**Outward shift of the neighbours and defect formation energy of point defects in crystals that contain lithium**

The table below lists the outward shift of the neighbours and defect formation energy of 8 point defects in crystals that contain lithium, as calculated with PET-OMat-S in UPET.

| crystal | crystal structure | defect | mean outward shift of neighbours (Å) | defect formation energy (eV) |
|---|---|---|---|---|
| NaLiNb2O6 | R3 | Li-on-Na antisite, cell of 40 atoms | -0.08 | -0.25 |
| LiPd2Ge | Heusler | Pd-on-Ge antisite, cell of 32 atoms | 0.12 | 0.81 |
| Li3YBi2 | P-3m1 | Li vacancy (14-fold site), cell of 35 atoms | -0.04 | 0.82 |
| Li2AgSn | F-43m | Li vacancy (next to 4 Ag and 4 Li), cell of 31 atoms | -0.13 | 1.11 |
| LiCoAs | P4/nmm | As-on-Li antisite, cell of 24 atoms | 0.04 | 1.63 |
| LiBr | wurtzite | Li vacancy, cell of 35 atoms | -0.03 | 3.35 |
| Li4BrCl3 | C2/m | Li vacancy (next to 1 Br and 5 Cl), +3% biaxial strain in the (001) plane, cell of 31 atoms | 0.07 | 3.36 |
| Ba2Li2CS | P-6m2 | S vacancy, cell of 23 atoms | -0.04 | 4.49 |

The largest outward shift of the neighbours in the table belongs to the Pd-on-Ge antisite in LiPd2Ge (0.12 Å), the smallest to the Li vacancy in Li2AgSn (-0.13 Å). Within this table, the outward shift of the neighbours and the defect formation energy show no clear relation to each other.

All defects considered here are neutral. Their energies are given for exchange of atoms with the pure elements.